With SevenNet-l3i5 in SevenNet, we calculate the surface energy and mean nearest-neighbour distance of 9 films that contain germanium and list them below.

| crystal | crystal structure | film | surface energy (J/m²) | mean nearest-neighbour distance (Å) |
|---|---|---|---|---|
| CdGeP2(110) | I-42d | 10.1 Å | 0.54 | 2.388 |
| SrCu2Ge2(100) | I4/mmm | 4.2 Å | 0.74 | 2.568 |
| TiSiGe(001) | C2/c | 10.9 Å | 1.43 | 2.585 |
| PtGe(001) | Pnma | 12.3 Å | 0.90 | 2.530 |
| NiPtSiGe(100) | Pmn2_1 | 3.6 Å | 0.95 | 2.349 |
| GeSn2C(11-20) | P3m1 | 7.9 Å | 0.44 | 2.319 |
| Ta3Si2Ge4(001) | C222 | 20.0 Å | 1.33 | 2.629 |
| Na2ZnGeO4(010) | C2/m | 6.1 Å | 0.55 | 1.972 |
| PdGe(010) | Pnma | 3.6 Å | 0.57 | 2.548 |

On the whole, the crystals with the larger mean nearest-neighbour distance also have the higher surface energy. The tendency fails for PdGe(010) against NiPtSiGe(100): the mean nearest-neighbour distance of PdGe(010) is larger (2.548 Å versus 2.349 Å), and still its surface energy is lower (0.57 J/m² versus 0.95 J/m²). Ta3Si2Ge4(001) has the largest mean nearest-neighbour distance in the table, 2.629 Å, and Na2ZnGeO4(010) has the smallest mean nearest-neighbour distance, 1.972 Å.